# Results: maximum zone-centre phonon frequency without LO shift, minimum optical phonon frequency and lattice parameter a for crystals of space group P6_3/mmc that contain boron

This table holds the maximum zone-centre phonon frequency without LO shift, minimum optical phonon frequency and lattice parameter a of 6 crystals of space group P6_3/mmc that contain boron, calculated with PET-MAD-S 1.6 in UPET.

```
crystal  max. phonon at Γ, no LO shift (cm⁻¹)  min. optical phonon at Γ (cm⁻¹)  a (Å)
LiBC                                     1060                              171   2.74
Nb2BP                                     598                              119   3.34
Ru2B3                                     723                              107   2.91
Ti3SiB2                                   603                               97   3.18
Ti3AlB2                                   597                               69   3.14
Zr2RuB                                    562                               68   3.36
```

Sorting by lattice parameter a roughly reverses the order by maximum zone-centre phonon frequency without LO shift, since larger lattice parameters a tend to come with lower maximum zone-centre phonon frequencies without LO shift. I note Nb2BP against Ti3AlB2 as an exception: the lattice parameter a is 3.34 Å vs. 3.14 Å, so the lattice parameter a of Nb2BP is larger, while its maximum zone-centre phonon frequency without LO shift, 598 cm⁻¹, is higher than the 597 cm⁻¹ I get for Ti3AlB2. Zr2RuB has the largest lattice parameter a in the table, 3.36 Å, and LiBC has the smallest lattice parameter a, 2.74 Å.